This log entry collects the mean nearest-neighbour distance and density of 17 crystals of three elements, calculated at the r2SCAN level in the unnamed plane-wave code.

```
crystal   structure  mean nearest-neighbour distance (Å)  density (g/cm³)
AlRh2Mo      P4/mmm                               2.6037            9.854
Cd4Se3S        P3m1                               2.6122            5.333
LiAlSe2       I-42d                               2.4356            3.434
TaVS5          Cmmm                               2.2476            2.944
ZnSn3O4         P-1                               2.0903            5.689
CsFeBr4      P4/mmm                               2.7544            3.893
TiTaC2     I4_1/amd                               2.1903            9.863
Cd2SeS          R3m                               2.5736            5.148
Sc2AlGa      P4/mmm                               2.9067            4.098
InBP2          P3m1                               2.1348            4.286
Sc2GaP3       P-6m2                               2.6367            3.771
CuBiS2         Pnma                               2.3670            6.353
LaAu2Ge2     I4/mmm                               2.7183           10.752
TaW3Mo         Fmm2                               2.7344           16.982
CoNiPt2      P4/mmm                               2.6383           15.832
ZrNiGe2      P4/nmm                               2.5602            7.581
CuAg3Sn4      P-3m1                               2.7349            8.149
```

Of all entries, Sc2AlGa comes out with the largest mean nearest-neighbour distance (2.9067 Å) and ZnSn3O4 with the smallest mean nearest-neighbour distance (2.0903 Å). Plotted against each other, mean nearest-neighbour distance and density scatter without a clear trend in this set. A pair worth recording: LaAu2Ge2 and TaW3Mo, nearly matched in mean nearest-neighbour distance (2.7183 Å, 2.7344 Å) but clearly apart in density (10.752 g/cm³, 16.982 g/cm³).